Below are formation energy and volume per atom for 10 crystals that contain titanium. The values were computed with PW91, using SIESTA.

```
crystal       structure  formation energy (eV/atom)  volume per atom (Å³)
BaSrHfTiO6        F-43m                      -3.387                 13.57
Ba2SrTi3O9         P4mm                      -3.324                 12.95
BaSrHfTiO6           Cm                      -3.387                 13.57
TiTa3Si4           Fmmm                      -0.296                 15.70
TiGe        zinc blende                       0.410                 25.09
Hf2TiN3            P2/m                      -1.954                 11.21
Ba2YTi3O8        P4/mmm                      -3.189                 13.11
Zr3HfTi2N4           Cm                      -1.540                 13.56
ZrTiSi2          Pmn2_1                      -0.831                 16.49
Ti2P4Te           P-6m2                       0.012                 25.06
```

For BaSrHfTiO6 (Cm) and Zr3HfTi2N4, volume per atom is almost the same (13.57 Å³, 13.56 Å³), while formation energy is clearly not (-3.387 eV/atom, -1.540 eV/atom). Volume per atom and formation energy tend to rise together: where volume per atom is larger, formation energy is mostly higher. Compare BaSrHfTiO6 (F-43m) and Hf2TiN3: volume per atom 13.57 Å³ against 11.21 Å³, formation energy -3.387 eV/atom against -1.954 eV/atom. Here the larger volume per atom comes with a formation energy that is lower.